The table below lists the change in volume per atom, distance to the site's neighbours and maximum gap near the Fermi level of 11 point defects in crystals that contain aluminium, all calculated with r2SCAN in VASP.

```
crystal	crystal structure	defect	change in volume (%)	mean distance to neighbours (Å)	max. gap near the Fermi level (eV)
Al2O3	R-3c	V-doped, cell of 40 atoms	1.352	1.9955	2.606
AlInAs2	R3m	Ge-doped, cell of 32 atoms	0.037	2.5018	0.931
Al5GaAs2P4	Cm	25% C	-8.400	2.0287	1.139
Y3Sc2AlN6	P3m1	5.56% C	0.640	2.4314	0.295
AlBiO3	R3c	In-doped, cell of 40 atoms	4.307	2.1138	3.250
Al3GaSb3As	R3m	Hg-doped, cell of 32 atoms	0.925	2.7442	0.572
AlIn2As3	I-4m2	16.7% Te	6.562	2.8532	0.432
Al5GaAs6	Cm	Ge-doped, cell of 36 atoms	0.255	2.4353	1.624
AlN	zinc blende	12.5% Ge	1.378	1.9157	3.809
AlGaO3	R3c	12.5% Si	0.763	1.8254	4.410
AlGa2Sb3	Cm	25% Si	0.497	2.6515	0.392
```

The table spans change in volume per atom values from -8.400 % for Al5GaAs2P4 with 25% C up to 6.562 % for AlIn2As3 with 16.7% Te. For these crystals, change in volume per atom and maximum gap near the Fermi level do not follow each other in any clear way. The 5 crystals that contain gallium have a mean change in volume per atom of -1.192 %. The rest average 2.379 %.